Calculated with r2SCAN in VASP, the maximum atomic spin moment and gap between filled and empty levels of 16 silicon-doped crystals that contain oxygen are collected in the table below.

| crystal | crystal structure | defect | max. spin moment of an atom (μB) | gap between filled and empty levels (eV) |
|---|---|---|---|---|
| CaAs2O6 | P-31m | Si-doped, cell of 27 atoms | 0.1 | 0.000 |
| RbNa2BO3 | Pmmn | Si-doped, cell of 28 atoms | 0.2 | 1.577 |
| Ba3ZnN2O | P4/mmm | Si-doped, cell of 28 atoms | 0.2 | 0.000 |
| KPTeH2O3 | Cm | Si-doped, cell of 32 atoms | 0.2 | 0.000 |
| KNa2AsO4 | I-42m | Si-doped, cell of 32 atoms | 0.2 | 0.000 |
| RbMgBO3 | P6_3/mmc | Si-doped, cell of 36 atoms | 0.2 | 2.146 |
| K2Al2Sb2O7 | P-3m1 | Si-doped, cell of 26 atoms | 0.2 | 2.060 |
| Rb3As5O9 | P31m | Si-doped, cell of 34 atoms | 0.2 | 2.339 |
| NaNO3 | R-3c | Si-doped, cell of 30 atoms | 0.3 | 0.151 |
| TaAlO4 | Cmmm | Si-doped, cell of 24 atoms | 0.3 | 0.480 |
| LiNbO3 | R3c | Si-doped, cell of 40 atoms | 0.4 | 0.068 |
| La2O3 | P-3m1 | Si-doped, cell of 30 atoms | 0.5 | 0.000 |
| NbInO4 | P2/c | Si-doped, cell of 24 atoms | 0.6 | 0.118 |
| MoO3 | P2_1/c | Si-doped, cell of 32 atoms | 0.7 | 0.561 |
| BiVO4 | I4_1/a | Si-doped, cell of 24 atoms | 1.0 | 0.476 |
| WO3 | P4/nmm | Si-doped, cell of 32 atoms | 1.0 | 0.000 |

In this table, the maximum atomic spin moment and the gap between filled and empty levels show no clear relation. Averaged over the 3 crystals that contain rubidium, the gap between filled and empty levels is 2.021 eV, against 0.301 eV for the rest.